## Maximum atomic spin moment, formation energy and volume per atom for a set of crystals that contain cadmium

Calculations with PBE in VASP were carried out for 14 crystals that contain cadmium. The table gives the resulting maximum atomic spin moment, formation energy and volume per atom. Unlike the other columns, the mean atomic mass is not obtained from the calculations but from the composition.

```
crystal,mean atomic mass (u),max. spin moment of an atom (μB),formation energy (eV/atom),volume per atom (Å³)
EuCd2SbAs (P3m1),114.69,6.6,-0.56,27.89
La2Cd3FeCu6 (P2/m),87.68,2.6,-0.10,18.70
MnCd2Sn2 (Imma),103.44,3.4,0.16,23.92
CdCo2O3 (P3m1),46.38,2.5,-0.73,13.15
MnCdTe2 (Pmn2_1),105.64,4.3,-0.27,34.09
MnCdNiAg (P4mm),83.48,3.8,0.21,16.05
Cd3Fe2As3P7 (R3m),59.37,2.7,0.05,21.07
Cd2Co3C (P4_332),68.94,0.8,0.46,12.48
Mg3Cr6CdPt5 (R3m),98.18,3.5,0.08,19.16
CdNi4HgO8 (I-4m2),48.27,0.7,-0.73,11.42
CaIn4Cd2Ni7 (Ibam),81.07,0.0,-0.17,16.79
MnCd5Te4Se2 (Cm),107.11,4.2,-0.46,33.17
MnCdTeSe (I-4m2),93.48,4.3,-0.38,30.71
CaCdFe4O8 (R3m),35.99,3.5,-1.41,11.90
```

The largest maximum atomic spin moment in the table belongs to EuCd2SbAs, at 6.6 μB. The smallest belongs to CaIn4Cd2Ni7, at 0.0 μB. In most cases, a crystal with a larger volume per atom also has a larger maximum atomic spin moment. Comparing Cd3Fe2As3P7 with MnCdNiAg gives a counterexample. The volume per atom is larger for Cd3Fe2As3P7 (21.07 Å³ against 16.05 Å³), while the maximum atomic spin moment is smaller (2.7 μB against 3.8 μB). Of the crystals in the table, 3 contain nickel. Their mean maximum atomic spin moment is 1.5 μB, while that of the other crystals is 3.5 μB.